**Density, band gap, effective hole mass and mean nearest-neighbour distance for a set of crystals that contain oxygen**

Here are the density, band gap, effective hole mass and mean nearest-neighbour distance I calculated for 15 crystals that contain oxygen, using r2SCAN as implemented in VASP 6.6.1.

| crystal | structure | density (g/cm³) | band gap (eV) | hole mass (mₑ) | mean nearest-neighbour distance (Å) |
|---|---|---|---|---|---|
| CeSeO | half-Heusler | 6.27 | 1.1 | 1.243 | 2.724 |
| YHfNO2 | Pmma | 7.72 | 1.3 | 0.514 | 2.086 |
| GdInO3 | P-3m1 | 8.04 | 1.9 | 0.813 | 2.244 |
| TaAlPb2O6 | Pmm2 | 9.73 | 1.9 | 0.509 | 2.072 |
| SiSn3O8 | C2 | 5.54 | 2.0 | 2.220 | 1.892 |
| Sc4CuAg3O8 | R-3m | 5.30 | 2.3 | 0.947 | 2.034 |
| La3GeN3O2 | Fmm2 | 7.04 | 2.3 | 1.116 | 2.143 |
| HfCdMoO6 | P312 | 6.98 | 2.5 | 1.169 | 1.984 |
| CaHgC2O6 | R-3 | 4.85 | 2.5 | 1.885 | 1.507 |
| HfTiO4 | P-42_1m | 7.04 | 2.7 | 2.201 | 1.978 |
| LaScNb2O8 | I-4 | 5.51 | 3.9 | 1.741 | 1.954 |
| CaSeO4 | I4_1/a | 4.07 | 4.3 | 6.104 | 1.788 |
| LuY3Al2O9 | P31m | 5.61 | 4.7 | 1.571 | 2.013 |
| MgGeO3 | R-3 | 4.97 | 4.8 | 1.931 | 1.897 |
| ZrHfSi2O8 | Cm | 5.21 | 5.0 | 3.147 | 1.746 |

The largest mean nearest-neighbour distance belongs to CeSeO and the smallest mean nearest-neighbour distance belongs to CaHgC2O6, with values of 2.724 Å and 1.507 Å. The effective hole mass tends to move opposite to the mean nearest-neighbour distance, in the sense that crystals whose mean nearest-neighbour distance is larger mostly have a smaller effective hole mass. CeSeO and TaAlPb2O6 go against the trend. With a mean nearest-neighbour distance of 2.724 Å, CeSeO lies above TaAlPb2O6 at 2.072 Å, while its effective hole mass is larger, at 1.243 mₑ against 0.509 mₑ.